The data cover 17 crystals that contain arsenic. For each one the table gives the band gap, maximum zone-centre phonon frequency without LO shift, minimum optical phonon frequency and formation energy. We calculated them with PBEsol, using Quantum ESPRESSO 7.5.

```
crystal        structure  band gap (eV)  max. phonon at Γ, no LO shift (cm⁻¹)  min. optical phonon at Γ (cm⁻¹)  formation energy (eV/atom)
TiIrAs      half-Heusler            0.9                                 253.6                              205                     -0.8189
OsAs2               Pnnm            0.6                                 322.6                              130                     -0.2191
PtAs2               Pa-3            0.2                                 280.9                              101                     -0.5315
CaMo2As2          I4/mmm            0.0                                 277.2                              100                     -0.4080
GaBAsP               R3m            0.6                                 713.5                               97                     -0.1138
Al2GaAsP2           Imm2            1.3                                 433.1                               97                     -0.4719
Al2GaAs2P           Imm2            1.3                                 424.9                               91                     -0.4278
ScCuAs2           P4/nmm            0.0                                 237.7                               86                     -0.7523
Al5As3P2           I-4m2            1.3                                 445.4                               74                     -0.4873
Al4As3P               Cm            1.6                                 404.2                               71                     -0.4627
AlGaAsP           Pmc2_1            1.0                                 431.0                               68                     -0.4176
AgAsO2                C2            2.3                                 739.0                               52                     -0.7681
Ga5InAs6            P31m            0.2                                 268.7                               50                     -0.2788
Ba2PbAs2          Cmc2_1            0.2                                 166.1                               38                     -0.8545
GaSb5As2N4          P31m            0.0                                 559.5                               37                      0.3685
Sr4As2O           I4/mmm            1.1                                 353.9                               28                     -1.6552
Hg2AsI               R3m            0.0                                 193.4                               17                     -0.1258
```

The minimum optical phonon frequency is highest for TiIrAs and lowest for Hg2AsI. The values are 205 cm⁻¹ and 17 cm⁻¹. Knowing the band gap of a crystal here does not help predict its minimum optical phonon frequency.

Measured band gaps are usually larger than those calculated with PBEsol.